The table lists the elastic constant C12, minimum optical phonon frequency and Poisson's ratio of 11 crystals of two elements, calculated with PET-OMAD-S+D3(BJ) in UPET 0.3.1.

| crystal | structure | C12 (GPa) | min. optical phonon at Γ (cm⁻¹) | Poisson's ratio |
|---|---|---|---|---|
| SnC7 | P-43m | 191.42 | 312 | 0.2174 |
| AlN | wurtzite | 139.15 | 225 | 0.2544 |
| InN | wurtzite | 113.43 | 78 | 0.3436 |
| Sn3N4 | I-43d | 75.37 | 69 | 0.3533 |
| AlAs | wurtzite | 53.78 | 54 | 0.2934 |
| InP | wurtzite | 52.69 | 50 | 0.3105 |
| CdSe | wurtzite | 50.60 | 28 | 0.3927 |
| InAs | wurtzite | 47.75 | 36 | 0.3207 |
| InSb | wurtzite | 32.38 | 27 | 0.3122 |
| Sb2S3 | R-3m | 30.72 | 55 | 0.2944 |
| Sb2Se3 | R-3m | 28.68 | 55 | 0.2974 |

Among these crystals, SnC7 has the highest minimum optical phonon frequency (312 cm⁻¹) and InSb the lowest minimum optical phonon frequency (27 cm⁻¹). A higher elastic constant C12 is, for most entries, accompanied by a higher minimum optical phonon frequency.

Compared with Sb2Se3, CdSe combines a higher elastic constant C12 (50.60 GPa versus 28.68 GPa) with a lower minimum optical phonon frequency (28 cm⁻¹ versus 55 cm⁻¹), contrary to the tendency stated above. The tendency is also not followed by InP relative to Sb2S3. The elastic constant C12 is higher for InP (52.69 GPa) than for Sb2S3 (30.72 GPa), whereas the minimum optical phonon frequency is lower for InP (50 cm⁻¹) than for Sb2S3 (55 cm⁻¹).